**Results for crystals that contain cadmium: maximum zone-centre phonon frequency without LO shift, mean nearest-neighbour distance and density**

The table below lists the maximum zone-centre phonon frequency without LO shift, mean nearest-neighbour distance and density of 9 crystals that contain cadmium, all calculated with PET-OMat-S in UPET.

```json
[
  {"crystal": "CdTe", "structure": "rock salt", "max. phonon at Γ, no LO shift (cm⁻¹)": 65, "mean nearest-neighbour distance (Å)": 3.07, "density (g/cm³)": 6.9},
  {"crystal": "CdHg5Te6", "structure": "Pm", "max. phonon at Γ, no LO shift (cm⁻¹)": 135, "mean nearest-neighbour distance (Å)": 2.88, "density (g/cm³)": 7.0},
  {"crystal": "CdSb2", "structure": "Pna2_1", "max. phonon at Γ, no LO shift (cm⁻¹)": 168, "mean nearest-neighbour distance (Å)": 2.85, "density (g/cm³)": 5.3},
  {"crystal": "Ga4CdAu", "structure": "Pmn2_1", "max. phonon at Γ, no LO shift (cm⁻¹)": 172, "mean nearest-neighbour distance (Å)": 2.69, "density (g/cm³)": 8.0},
  {"crystal": "Zr3Cd2Ag3", "structure": "Pmm2", "max. phonon at Γ, no LO shift (cm⁻¹)": 178, "mean nearest-neighbour distance (Å)": 3.00, "density (g/cm³)": 8.3},
  {"crystal": "Cd3CoNi3Ag", "structure": "P4mm", "max. phonon at Γ, no LO shift (cm⁻¹)": 212, "mean nearest-neighbour distance (Å)": 2.61, "density (g/cm³)": 9.2},
  {"crystal": "Li2CdPb", "structure": "Heusler", "max. phonon at Γ, no LO shift (cm⁻¹)": 267, "mean nearest-neighbour distance (Å)": 2.97, "density (g/cm³)": 6.9},
  {"crystal": "Mg4CdSe3S2", "structure": "I-4m2", "max. phonon at Γ, no LO shift (cm⁻¹)": 363, "mean nearest-neighbour distance (Å)": 2.54, "density (g/cm³)": 3.3},
  {"crystal": "Pr2TiCdO6", "structure": "Fm-3m", "max. phonon at Γ, no LO shift (cm⁻¹)": 814, "mean nearest-neighbour distance (Å)": 2.14, "density (g/cm³)": 6.6}
]
```

On the whole, the maximum zone-centre phonon frequency without LO shift falls as the mean nearest-neighbour distance rises. One departure concerns Li2CdPb and Ga4CdAu. With 2.97 Å, Li2CdPb has a larger mean nearest-neighbour distance than Ga4CdAu with 2.69 Å, but its maximum zone-centre phonon frequency without LO shift is higher: 267 cm⁻¹ compared with 172 cm⁻¹. The maximum zone-centre phonon frequency without LO shift is highest for Pr2TiCdO6 (814 cm⁻¹) and lowest for CdTe (65 cm⁻¹). These results say nothing about whether every crystal here can be made. Some are known only from calculations.